# Effective hole masses of crystals of four elements

For 8 crystals of four elements, the effective hole masses were calculated with AM05 using VASP 6.6.1, and the results are given below. Before these calculations, all structures had been relaxed with PBEsol. Mean atomic masses come from the formulas, not from the calculations.

\begin{tabular}{lrr}
\hline
crystal & hole mass (mₑ) & mean atomic mass (u) \\
\hline
AlGa4As3P2 (I-4m2) & 0.167 & 59.3 \\
AlGa2In3P6 (C2) & 0.202 & 58.1 \\
BaSrTi2O6 (P4mm) & 1.162 & 41.7 \\
Al2TlAgF8 (I4/mmm) & 1.238 & 43.2 \\
NaInRe2O8 (I-4) & 1.781 & 53.2 \\
Li2HfWO6 (P4/m) & 1.814 & 47.2 \\
Mg2SiGeO6 (R3) & 2.232 & 24.5 \\
MgHfTiO5 (Amm2) & 3.089 & 41.3 \\
\hline
\end{tabular}

Across the table, the effective hole mass tends to be smaller in crystals whose mean atomic mass is higher. The tendency does not hold for NaInRe2O8 and BaSrTi2O6. Although the mean atomic mass of NaInRe2O8, 53.2 u, is higher than that of BaSrTi2O6, 41.7 u, its effective hole mass of 1.781 mₑ is larger than the 1.162 mₑ of BaSrTi2O6.

At 3.089 mₑ, the effective hole mass of MgHfTiO5 is the largest in the table. The smallest is that of AlGa4As3P2, at 0.167 mₑ. Of the crystals, 3 contain aluminium. Their mean effective hole mass is 0.536 mₑ, compared with 2.016 mₑ for the remainder. Although their mean atomic masses are close (41.7 u for BaSrTi2O6, 41.3 u for MgHfTiO5), the effective hole mass of BaSrTi2O6 is 1.162 mₑ and that of MgHfTiO5 is 3.089 mₑ.